**Point defects in crystals that contain cadmium: maximum shift of a host atom and maximum atomic spin moment**

For 9 point defects in crystals that contain cadmium, we calculated the maximum shift of a host atom and maximum atomic spin moment with PBEsol as implemented in VASP 6.6.1.

<table>
<tr><th>crystal</th><th>crystal structure</th><th>defect</th><th>max. shift of a host atom (Å)</th><th>max. spin moment of an atom (μB)</th></tr>
<tr><td>Mg3CdS4</td><td>R3m</td><td>Cd vacancy, −1.5% biaxial strain in the (111) plane, cell of 31 atoms</td><td>0.088</td><td>0.2</td></tr>
<tr><td>Mg2ZnCdO4</td><td>R-3m</td><td>Cd vacancy, cell of 31 atoms</td><td>0.101</td><td>0.1</td></tr>
<tr><td>MgZnCdO3</td><td>P3m1</td><td>Cd vacancy, cell of 23 atoms</td><td>0.105</td><td>0.2</td></tr>
<tr><td>In2CdO4</td><td>spinel</td><td>Cd vacancy, cell of 27 atoms</td><td>0.116</td><td>0.4</td></tr>
<tr><td>ScInCdO4</td><td>R3m</td><td>Cd vacancy, cell of 27 atoms</td><td>0.141</td><td>0.4</td></tr>
<tr><td>CdNiO2</td><td>R-3m</td><td>Cd-on-Ni antisite, cell of 28 atoms</td><td>0.165</td><td>1.5</td></tr>
<tr><td>CdO</td><td>rock salt</td><td>Cd vacancy, cell of 31 atoms</td><td>0.172</td><td>0.1</td></tr>
<tr><td>Mg4ZnCdO6</td><td>P2/m</td><td>Mg vacancy (site 2 of 2), cell of 23 atoms</td><td>0.240</td><td>0.3</td></tr>
<tr><td>Al2CdS4</td><td>spinel</td><td>Al vacancy, cell of 27 atoms</td><td>0.801</td><td>0.2</td></tr>
</table>

In this table, the maximum shift of a host atom and the maximum atomic spin moment show no clear relation. Across the table, the maximum shift of a host atom spans from 0.088 Å for the Cd vacancy in Mg3CdS4 up to 0.801 Å for the Al vacancy in Al2CdS4.